## Calculated mean nearest-neighbour distance and density of crystals of space group R3m

The table below gives the mean nearest-neighbour distance and density of 8 crystals of space group R3m, as calculated with PET-OMAD-S in UPET 0.3.1. The values of mean atomic mass are taken from the formula of each crystal and were not calculated.

```
crystal	mean nearest-neighbour distance (Å)	mean atomic mass (u)	density (g/cm³)
MgPb4Te2Se3	3.02	135	7.794
NaBiTe2	2.94	122	5.141
Nb2Cd3SbP3	2.49	82	5.966
Sc2TeSeO	2.46	62	5.457
CuAsSe2	2.40	74	5.288
Hf2Ti2CN3	2.17	63	9.961
TiWCN	2.11	64	10.836
KBrO3	1.92	33	3.299
```

Of the crystals in the table, MgPb4Te2Se3 has the largest mean nearest-neighbour distance, at 3.02 Å, and KBrO3 the smallest, at 1.92 Å. Taken as a whole, the table shows a higher mean atomic mass for crystals whose mean nearest-neighbour distance is larger. Compare Sc2TeSeO and TiWCN: the mean nearest-neighbour distance is larger for Sc2TeSeO (2.46 Å against 2.11 Å), whereas the mean atomic mass of Sc2TeSeO is lower (62 u against 64 u). This does not follow the tendency.